### Table of density and mean nearest-neighbour distance for crystals of space group P4/mmm

Listed below are 10 crystals of space group P4/mmm with their density and mean nearest-neighbour distance. All values were computed with r2SCAN using VASP.

| crystal | density (g/cm³) | mean nearest-neighbour distance (Å) |
|---|---|---|
| NbO2F | 3.9 | 1.956 |
| CaHf2SnO6 | 7.5 | 2.203 |
| KNaCl2 | 2.0 | 3.000 |
| Ti2AlBiO6 | 6.0 | 2.101 |
| Li6BrClO2 | 2.7 | 2.097 |
| AlNi | 6.1 | 2.479 |
| Mn3GaCo4 | 8.5 | 2.448 |
| Ti3CrN4 | 5.6 | 2.090 |
| ThYN2 | 9.0 | 2.511 |
| Sc5GaAs6 | 5.0 | 2.718 |

KNaCl2 has the largest mean nearest-neighbour distance in the table, 3.000 Å. The smallest is that of NbO2F, 1.956 Å. No trend linking mean nearest-neighbour distance to density is evident in the data.

Calculations of this kind do not show whether all of these crystals can be made. Some of them exist only on paper.